Crystals of three elements compared by effective hole mass, effective electron mass and minimum direct gap

For each of 11 crystals of three elements the table gives effective hole mass, effective electron mass and minimum direct gap from vdW-DF-C09 calculations run in SIESTA 5.4.2. Relaxation of the structures had been done earlier, with PBEsol.

```
crystal           hole mass (mₑ)  electron mass (mₑ)  minimum direct gap (eV)
Zn5Te4S (R3m)                0.2                 0.1                      0.7
Sc3In2N5 (R-3m)              0.4                 0.4                      1.2
ZnCdSe2 (P6_3mc)             0.2                 0.1                      0.8
AlBiO3 (R3c)                 1.7                 0.4                      2.9
Sc2Ga3Sb5 (Imm2)             0.9                 0.5                      0.8
B2PN (I-42d)                 1.0                 0.3                      2.3
KLuTe2 (I4/mcm)              0.8                 1.0                      1.5
AlInP2 (P-4m2)               0.3                 0.3                      1.8
HfSnO4 (P-4m2)               1.7                 0.3                      1.9
ZnGeN2 (R-3m)                0.6                 0.4                      1.0
YNbO4 (P2_1)                 1.7                 1.4                      2.8
```

Crystals with a larger minimum direct gap tend to have a larger effective hole mass. An exception: AlInP2 has a larger minimum direct gap than Sc2Ga3Sb5 (1.8 eV against 0.8 eV), yet its effective hole mass is smaller (0.3 mₑ against 0.9 mₑ). The 3 crystals that contain oxygen have a mean minimum direct gap of 2.5 eV, the others one of 1.3 eV. No crystal in the table exceeds AlBiO3 in minimum direct gap (2.9 eV), and none falls below Zn5Te4S (0.7 eV).